**Crystals of space group F-43m: computed net spin moment per atom and volume per atom**

We calculate the net spin moment per atom and volume per atom of 11 crystals of space group F-43m with PBE, using the unnamed plane-wave code, and collect the results in the table below. The column for the mean atomic mass follows from each formula and needs no calculation.

| crystal | mean atomic mass (u) | net moment per atom (μB) | volume per atom (Å³) |
|---|---|---|---|
| GdAgHgPt | 165 | 1.78 | 21.166 |
| Mn2FeCo | 56 | 1.71 | 11.411 |
| FeCoPd2 | 82 | 1.35 | 13.828 |
| Mn2CoSi | 49 | 0.75 | 11.085 |
| LiMn4CuS8 | 39 | 0.72 | 16.624 |
| TiNbCo4 | 63 | 0.22 | 12.463 |
| CoW2Si | 114 | 0.22 | 13.932 |
| BaSrHfRuO6 | 60 | 0.20 | 13.595 |
| BaLiTiH6 | 22 | 0.11 | 13.704 |
| CaLiTiH6 | 11 | 0.11 | 11.551 |
| SrLiTiH6 | 16 | 0.11 | 12.540 |

Averaging over the 4 crystals that contain titanium, we obtain a net spin moment per atom of 0.14 μB. The remaining crystals average 0.96 μB. In most cases a higher mean atomic mass comes with a larger net spin moment per atom.

CoW2Si departs from this tendency. Its mean atomic mass is higher than that of Mn2FeCo (114 u against 56 u), but its net spin moment per atom is smaller (0.22 μB against 1.71 μB). BaSrHfRuO6 and LiMn4CuS8 contradict the tendency too. The mean atomic mass is 60 u for BaSrHfRuO6 and 39 u for LiMn4CuS8, so BaSrHfRuO6 has the higher mean atomic mass, yet the net spin moment per atom of BaSrHfRuO6, at 0.20 μB, is smaller than the value of 0.72 μB for LiMn4CuS8.